### Data brief: density and mean nearest-neighbour distance of crystals of three elements

Calculations with PET-MAD-S 1.6 in UPET gave the density and mean nearest-neighbour distance of 9 crystals of three elements, which are listed in the table.

```
crystal   structure  density (g/cm³)  mean nearest-neighbour distance (Å)
Zr2N2O       P2_1/m              5.9                                2.081
Zn4Se3O       P-43m              5.5                                2.200
Y3InC         Pm-3m              5.5                                2.661
TiWSi4         F222              7.1                                2.520
LiTaO3       P4/mbm              6.9                                2.051
Zr2CN          C2/m              6.9                                2.311
ZnGa2Se4       Ama2              5.1                                2.408
AlGaAu         R-3m              8.8                                2.600
TaMoN        P4/nmm             13.0                                2.191
```

The largest mean nearest-neighbour distance in the table belonged to Y3InC (2.661 Å), the smallest to LiTaO3 (2.051 Å). The density and the mean nearest-neighbour distance showed no evident connection across these crystals.